### Calculated band gaps of crystals that contain aluminium

Consider the 12 crystals that contain aluminium in the table below, whose band gaps have been obtained from TASK calculations run in VASP. Before these calculations, the structures were relaxed with r2SCAN, a different method. Unlike the other columns, the mean atomic mass needs no calculation of this kind, since it follows from the formula.

| crystal | structure | mean atomic mass (u) | band gap (eV) |
|---|---|---|---|
| AlGaFe2Co4 | P4/mmm | 55.52 | 0.00 |
| LiAlO2 | R-3m | 16.48 | 9.29 |
| BaHfAl2O6 | P4/mmm | 46.58 | 3.14 |
| AlN | rock salt | 20.49 | 6.42 |
| Al2InSbP2 | Cm | 58.75 | 1.92 |
| YV2AlO8 | I-4 | 28.81 | 2.81 |
| AlCuO2 | P6_3/mmc | 30.63 | 2.74 |
| Al5GaP6 | P3m1 | 32.54 | 2.37 |
| AlAs | NiAs type | 50.95 | 0.00 |
| AlGa4N5 | I-4m2 | 37.59 | 3.24 |
| AlGaBiAs | P3m1 | 95.15 | 0.00 |
| AlSb | zinc blende | 74.37 | 2.11 |

If we split the table, the 4 crystals that contain oxygen come to a mean band gap of 4.50 eV, and the remaining ones to 2.01 eV. As a rule, though not without exceptions, a higher mean atomic mass goes together with a smaller band gap in this table. AlSb and AlAs go against this tendency. AlSb has the higher mean atomic mass (74.37 u against 50.95 u), yet its band gap is larger: 2.11 eV against 0.00 eV. The same kind of reversal occurs for BaHfAl2O6 relative to AlCuO2. Here BaHfAl2O6 is the crystal with the higher mean atomic mass, 46.58 u as opposed to 30.63 u, while its band gap turns out to be larger than that of AlCuO2 (3.14 eV against 2.74 eV).